## Crystals that contain sulfur: c-axis Drude plasma energy and longitudinal speed of sound

The table lists the c-axis Drude plasma energy and longitudinal speed of sound of 8 crystals that contain sulfur. All values were calculated with PBEsol in VASP.

| crystal | structure | c-axis Drude plasma energy (eV) | longitudinal speed of sound (km/s) |
|---|---|---|---|
| MnS | rock salt | 6.3 | 5.11 |
| NiS | NiAs type | 5.7 | 5.69 |
| Sc2AsS | R-3m | 5.1 | 6.45 |
| ScS | NiAs type | 4.6 | 7.36 |
| Sc2GeS | R-3m | 2.4 | 5.82 |
| TlCu2S2 | I4/mmm | 2.1 | 3.32 |
| NaTiS2 | R-3m | 1.0 | 6.22 |
| KTiS2 | P-3m1 | 1.0 | 5.97 |

Plotted against the c-axis Drude plasma energy, the longitudinal speed of sound shows no clear pattern.